The volume per atom, density and band gap of 14 crystals that contain fluorine were calculated with PBE+D3, using SIESTA 5.4.2, and are given in the table. The mean atomic mass is fixed by the formula and is not a result of the runs.

| crystal | volume per atom (Å³) | density (g/cm³) | band gap (eV) | mean atomic mass (u) |
|---|---|---|---|---|
| Na3LiF4 (Pm-3m) | 11.67 | 2.7 | 6.585 | 19 |
| NaF (rock salt) | 12.62 | 2.8 | 6.214 | 21 |
| LiAgF2 (Pmn2_1) | 13.38 | 4.7 | 1.166 | 38 |
| BiAsF10 (P4/m) | 15.20 | 4.3 | 1.573 | 39 |
| BiF5 (I4/m) | 15.74 | 5.3 | 1.299 | 51 |
| CaHgF4 (Cmmm) | 16.88 | 5.2 | 2.912 | 53 |
| BaSnF4 (P4/nmm) | 17.87 | 5.1 | 3.567 | 55 |
| Rb2ClF (P4/mmm) | 31.19 | 3.0 | 4.678 | 56 |
| CsCdF3 (cubic perovskite) | 18.67 | 5.4 | 3.339 | 60 |
| BaClF (P4/nmm) | 23.05 | 4.6 | 5.869 | 64 |
| LuAuH2F2 (R3m) | 14.14 | 8.1 | 0.206 | 69 |
| AuBiH2F2 (R3m) | 15.04 | 8.2 | 0.000 | 74 |
| BaBrF (P4/nmm) | 25.00 | 5.2 | 5.210 | 79 |
| BaIF (P4/nmm) | 28.52 | 5.5 | 4.213 | 94 |

Density is highest for AuBiH2F2 (8.2 g/cm³) and lowest for Na3LiF4 (2.7 g/cm³). A higher density generally goes with a higher mean atomic mass here, though not in every case. Compare BiF5 and BaClF. BiF5 has a higher density (5.3 g/cm³ vs 4.6 g/cm³), but its mean atomic mass is lower: 51 u vs 64 u. BaClF is less dense than BiF5 despite its heavier atoms. They take up more room: 23.05 Å³ per atom against 15.74 Å³. The same holds for LiAgF2 and Rb2ClF, with 4.7 g/cm³ and 3.0 g/cm³ for density, and 38 u and 56 u for mean atomic mass. So LiAgF2 combines the higher density with the lower mean atomic mass. The volume per atom is 31.19 Å³ for Rb2ClF and 13.38 Å³ for LiAgF2. This outweighs the heavier atoms of Rb2ClF, so Rb2ClF is the less dense of the two. With density at 5.4 g/cm³ for CsCdF3 and 5.5 g/cm³ for BaIF, mean atomic mass still separates them: 60 u and 94 u. BaClF 4.6 g/cm³, BaBrF 5.2 g/cm³, BaIF 5.5 g/cm³: going down the group, density increases each time.